Calculations with PBE in Quantum ESPRESSO gave density of states near the Fermi level and formation energy for 6 crystals that contain tungsten, as tabulated below. Mean atomic mass is taken from the formula and is not an output of the calculations.

```json
[
  {"crystal": "W2Si3Ge (P4mm)", "mean atomic mass (u)": 87.4, "DOS within 0.2 eV of the Fermi level (states/eV per atom)": 0.13, "formation energy (eV/atom)": -0.2157},
  {"crystal": "KLaWO4 (I4mm)", "mean atomic mass (u)": 60.8, "DOS within 0.2 eV of the Fermi level (states/eV per atom)": 0.41, "formation energy (eV/atom)": -2.2874},
  {"crystal": "Nb2WCN2 (Immm)", "mean atomic mass (u)": 68.3, "DOS within 0.2 eV of the Fermi level (states/eV per atom)": 0.50, "formation energy (eV/atom)": -0.5309},
  {"crystal": "TaNbW3 (I4mm)", "mean atomic mass (u)": 165.1, "DOS within 0.2 eV of the Fermi level (states/eV per atom)": 0.51, "formation energy (eV/atom)": -0.0854},
  {"crystal": "TiAgRuW (P4mm)", "mean atomic mass (u)": 110.2, "DOS within 0.2 eV of the Fermi level (states/eV per atom)": 0.57, "formation energy (eV/atom)": 0.0348},
  {"crystal": "TiTaW2 (Cmm2)", "mean atomic mass (u)": 149.1, "DOS within 0.2 eV of the Fermi level (states/eV per atom)": 1.17, "formation energy (eV/atom)": 0.0056}
]
```

TiAgRuW has the highest formation energy, 0.0348 eV/atom, and KLaWO4 the lowest, -2.2874 eV/atom. The table shows a tendency for density of states near the Fermi level to be higher where formation energy is higher. W2Si3Ge and KLaWO4 run against this tendency. W2Si3Ge has the higher formation energy, -0.2157 eV/atom against -2.2874 eV/atom, yet its density of states near the Fermi level is lower: 0.13 states/eV per atom against 0.41 states/eV per atom.